# Computed substitution energy, distance to the site's neighbours and change in volume per atom across point defects in crystals that contain calcium

Calculated with SevenNet-0 in SevenNet 0.13.0, the substitution energy, distance to the site's neighbours and change in volume per atom of 10 point defects in crystals that contain calcium are collected in the table below.

```
crystal,crystal structure,defect,substitution energy (eV),mean distance to neighbours (Å),change in volume (%)
CaBe2Ge2,P4/nmm,"Ni-doped, cell of 30 atoms",-1.0,2.368,-0.202
Ca6Pb2SeN,Fm-3m,"Cl-doped, cell of 40 atoms",-1.0,2.793,-1.231
Sr2Ca2SiGe,Pmn2_1,"La-doped, cell of 24 atoms",-0.1,3.085,0.902
CaHg,CsCl type,"Ag-doped, cell of 32 atoms",0.4,3.274,-0.467
Ca2ZnP2,I4/mmm,"Na-doped, cell of 25 atoms",2.1,3.017,0.719
Ca6PtO8,Fm-3m,"S-doped, cell of 60 atoms",3.9,2.564,2.681
CaCuO2,P4/mmm,"Sb-doped, cell of 32 atoms",4.0,2.527,1.791
CaCuF4,I4/mcm,"S-doped, cell of 24 atoms",4.1,2.087,3.526
Ca3SnO,Pm-3m,"P-doped, cell of 35 atoms",4.7,2.661,5.309
SrCa4O5,C2/m,"P-doped, cell of 30 atoms",6.5,2.703,5.452
```

Mean substitution energy: 4.8 eV for the 4 crystals that contain oxygen, 0.8 eV for all others. Where change in volume per atom is larger, substitution energy is usually higher too. Compare Ni-doped CaBe2Ge2 with Ag-doped CaHg. The change in volume per atom of Ni-doped CaBe2Ge2 is larger (-0.202 % against -0.467 %), yet its substitution energy (-1.0 eV) is lower than that of Ag-doped CaHg (0.4 eV).

The defects are neutral, and their energies are for atoms exchanged with the pure elements.